## Poisson's ratio, Debye temperature, volume per atom and bulk modulus of crystals that contain selenium

The table below lists Poisson's ratio, Debye temperature, volume per atom and bulk modulus for 10 crystals that contain selenium, all calculated with PET-OMAD-S in UPET.

| crystal | structure | Poisson's ratio | elastic Debye temperature (K) | volume per atom (Å³) | bulk modulus (GPa) |
|---|---|---|---|---|---|
| K8TeSe3 | Pm-3m | 0.29 | 178.22 | 38.49 | 16 |
| CdSe | rock salt | 0.30 | 243.80 | 22.31 | 66 |
| LiBiSe2 | R-3m | 0.26 | 211.05 | 23.34 | 38 |
| CsInSe2 | I4/mcm | 0.26 | 152.13 | 32.19 | 19 |
| Zn3CdTeSe2S | Cm | 0.32 | 239.90 | 24.25 | 58 |
| Ga4Cu2AsPSe4 | C222 | 0.30 | 288.70 | 21.42 | 69 |
| Cd5Te4Se | R3m | 0.35 | 160.98 | 32.98 | 41 |
| GaAuSiSe4 | I-4 | 0.29 | 207.60 | 24.21 | 39 |
| MgSe | rock salt | 0.23 | 382.13 | 20.20 | 63 |
| TaInSe2S2 | P2_1/c | 0.28 | 291.22 | 21.14 | 76 |

MgSe has the highest Debye temperature here (382.13 K), and CsInSe2 the lowest (152.13 K). In general, a larger volume per atom goes with a lower Debye temperature in this table. Compare K8TeSe3 with CsInSe2: K8TeSe3 has the larger volume per atom, 38.49 Å³ against 32.19 Å³, while its Debye temperature of 178.22 K is higher than the 152.13 K of CsInSe2. For the 3 entries that contain tellurium, the mean Debye temperature comes to 193.03 K. The remaining crystals average 253.80 K.